# Computed mean nearest-neighbour distance and maximum atomic spin moment of films with (010) faces that contain fluorine

The following values are calculated, not measured: mean nearest-neighbour distance and maximum atomic spin moment for 6 films with (010) faces that contain fluorine, obtained with PBEsol in Quantum ESPRESSO.

| crystal | crystal structure | film | mean nearest-neighbour distance (Å) | max. spin moment of an atom (μB) |
|---|---|---|---|---|
| BaNiF4(010) | Cmc2_1 | 14.4 Å | 2.08 | 1.635 |
| MgFeF4(010) | Cmmm | 10.2 Å | 1.97 | 3.402 |
| CrF2(010) | P2_1/c | 6.9 Å | 1.96 | 3.056 |
| NaCoF4(010) | Cmmm | 10.7 Å | 1.96 | 2.940 |
| MgCoF4(010) | Cmmm | 6.6 Å | 1.95 | 2.493 |
| Li2MnO2F(010) | Cc | 8.7 Å | 1.88 | 2.971 |

In this set of crystals, the maximum atomic spin moment and the mean nearest-neighbour distance do not appear to be related in any clear way.